### Table of band gaps for crystals that contain scandium

For 15 crystals that contain scandium, the band gaps were calculated with GLLB-SC, using GPAW, and are summarised in the table. The crystal structures had been relaxed beforehand with PBEsol. The mean atomic mass is not a result of the calculations but follows from the formula.

| crystal | structure | band gap (eV) | mean atomic mass (u) |
|---|---|---|---|
| ScAuSi | half-Heusler | 0.4 | 90 |
| Sc2GeSnSb2S8 | C222 | 0.4 | 56 |
| ScAuSn2O6 | Pmm2 | 1.8 | 58 |
| YSc2InN4 | I-4m2 | 2.4 | 44 |
| ScAlN2 | I4_1/amd | 2.6 | 25 |
| Sc2InN3 | Cmcm | 3.0 | 41 |
| Sc2InN3 | P3m1 | 3.0 | 41 |
| ScGa2InN4 | P-42m | 3.2 | 44 |
| Sc2InN3 | C2/m | 3.3 | 41 |
| ScAlInN3 | P3m1 | 3.5 | 38 |
| ScIn3O6 | R3 | 4.3 | 49 |
| KSc2CuO4 | C2/m | 5.0 | 32 |
| ScAlGaInO6 | Cm | 5.0 | 35 |
| ScGaO3 | R3c | 6.5 | 33 |
| Sc2AlGaO6 | R3 | 7.8 | 28 |

- The 4 crystals that contain gallium have a mean band gap of 5.6 eV, the others one of 2.7 eV.
- Crystals with a higher mean atomic mass tend to have a smaller band gap, though not without exceptions.
- The tendency does not hold for ScIn3O6 compared with ScAlN2. With mean atomic mass values of 49 u and 25 u, their band gaps are 4.3 eV and 2.6 eV, so the band gap of ScIn3O6 is larger.